# Table of Fermi velocity and minimum optical phonon frequency: crystals that contain tin

Calculated values of Fermi velocity and minimum optical phonon frequency follow for 10 crystals that contain tin. Method: vdW-DF-cx. Program: SIESTA.

```
crystal                mean Fermi velocity (×10⁵ m/s)  min. optical phonon at Γ (cm⁻¹)
Ni2AgSn (Heusler)                               5.930                            160.3
CuSn (NiAs type)                               11.412                            112.8
SnTe2 (CdI2 type)                               9.099                            108.3
LiMgAuSn (F-43m)                                8.380                            103.8
LiSnBi (half-Heusler)                           5.762                             96.7
ZnSnSe2 (P4mm)                                  4.483                             40.9
InSnTe2 (P4/mmm)                                5.941                             37.4
GaSnTe2 (P4/mmm)                                5.703                             20.8
ZnSnTe2 (P4mm)                                  5.660                             17.5
ZnSnS2 (P4mm)                                   4.460                            -58.0
```

At the top of the range in minimum optical phonon frequency stands Ni2AgSn, with 160.3 cm⁻¹. At the bottom stands ZnSnS2, with -58.0 cm⁻¹. The minimum optical phonon frequency and the Fermi velocity broadly rise together in this table. One exception: Ni2AgSn has a higher minimum optical phonon frequency than SnTe2, 160.3 cm⁻¹ against 108.3 cm⁻¹, but a lower Fermi velocity, 5.930 ×10⁵ m/s against 9.099 ×10⁵ m/s. Mean minimum optical phonon frequency: 0.1 cm⁻¹ for the 3 crystals that contain zinc, 91.4 cm⁻¹ for the rest. There is no steady trend in the minimum optical phonon frequency across ZnSnS2 -58.0 cm⁻¹, ZnSnSe2 40.9 cm⁻¹, ZnSnTe2 17.5 cm⁻¹, a series in which one element descends one group. Imaginary frequencies are given as negative numbers in the table. One such value is enough to show the structure is unstable in this form.